Below are calculated values of the maximum atomic spin moment, distance to the site's neighbours and change in volume per atom for 13 point defects in crystals that contain antimony. The method is PBE, and the program is the unnamed code.

| crystal | crystal structure | defect | max. spin moment of an atom (μB) | mean distance to neighbours (Å) | change in volume (%) |
|---|---|---|---|---|---|
| KSbSe2 | P2/c | Bi-doped, cell of 32 atoms | 0.28 | 2.9474 | 2.0 |
| K2Al2Sb2O7 | P-3m1 | Pb-doped, cell of 26 atoms | 0.17 | 2.1201 | 1.6 |
| ZnSb2O4 | P4_2/mbc | Cu-doped, cell of 28 atoms | 0.62 | 2.1584 | 1.6 |
| KSbO3 | R-3 | Sn-doped, cell of 40 atoms | 0.12 | 2.1036 | 0.7 |
| FeSb3 | Im-3 | Bi-doped, cell of 32 atoms | 1.01 | 2.6201 | 0.6 |
| GdYSb2 | R-3m | Ca-doped, cell of 28 atoms | 6.95 | 3.1726 | 0.6 |
| CaSb2O6 | P-31m | 4.17% N | 0.67 | 2.0883 | 0.5 |
| LaCrSb3 | Pbcm | 25% V | 2.57 | 2.8258 | 0.2 |
| InFe2Co4Sb | R-3m | Sn-doped, cell of 32 atoms | 2.95 | 2.7638 | 0.0 |
| FeMoSbP | Pm | 25% W | 1.06 | 2.6913 | −0.1 |
| PbSbClO2 | Cmcm | Ga-doped, cell of 30 atoms | 0.18 | 2.1141 | −1.2 |
| SrLiSbS3 | P2_1/c | Co-doped, cell of 24 atoms | 1.71 | 2.3490 | −1.8 |
| LaFe4Sb12 | Im-3 | 8.33% Si | 0.68 | 2.3353 | −2.2 |

In most cases, a larger distance to the site's neighbours goes with a larger maximum atomic spin moment. The tendency fails for Bi-doped KSbSe2 and Co-doped SrLiSbS3. Of the two, Bi-doped KSbSe2 has the larger distance to the site's neighbours, with 2.9474 Å against 2.3490 Å. But the maximum atomic spin moment of Bi-doped KSbSe2 is smaller: 0.28 μB against 1.71 μB. If only the 5 crystals that contain oxygen are counted, the mean maximum atomic spin moment is 0.35 μB. The other crystals give a mean of 2.15 μB.